Maximum shift of a host atom and outward shift of the neighbours, computed for point defects in crystals that contain oxygen

Values of maximum shift of a host atom and outward shift of the neighbours for 8 point defects in crystals that contain oxygen are given below. They were computed with LAMMPS using rigid-ion Morse.

```
crystal    crystal structure                                             defect  max. shift of a host atom (Å)  mean outward shift of neighbours (Å)
SiGeSn2O8               Cmm2  Si-on-Sn antisite (site 2 of 2), cell of 24 atoms                          0.187                                 −0.12
ZrTiO4                  Pnc2                Ti-on-Zr antisite, cell of 24 atoms                          0.148                                 −0.09
ZrSiO4                I4_1/a                Si-on-Zr antisite, cell of 24 atoms                          0.286                                 −0.03
MgZn2O3                 P3m1  Zn-on-Mg antisite (site 2 of 2), cell of 36 atoms                          0.024                                 −0.02
MgZn3O4                 P3m1                Zn-on-Mg antisite, cell of 32 atoms                          0.021                                 −0.02
Mg3ZnO4                Pm-3m                Zn-on-Mg antisite, cell of 32 atoms                          0.015                                 −0.01
CrFeO3                   R-3                Cr-on-Fe antisite, cell of 40 atoms                          0.007                                  0.00
SiGeO4               P-42_1m                Ge-on-Si antisite, cell of 24 atoms                          0.050                                  0.04
```

The largest value of outward shift of the neighbours belongs to the Ge-on-Si antisite in SiGeO4 (0.04 Å), the smallest to the Si-on-Sn antisite in SiGeSn2O8 (−0.12 Å). The data show a general tendency for outward shift of the neighbours to fall as maximum shift of a host atom rises. One exception: maximum shift of a host atom is 0.050 Å for the Ge-on-Si antisite in SiGeO4 and 0.021 Å for the Zn-on-Mg antisite in MgZn3O4, while outward shift of the neighbours is 0.04 Å for the Ge-on-Si antisite in SiGeO4 and −0.02 Å for the Zn-on-Mg antisite in MgZn3O4, so the outward shift of the neighbours of the Ge-on-Si antisite in SiGeO4 is larger despite its larger maximum shift of a host atom.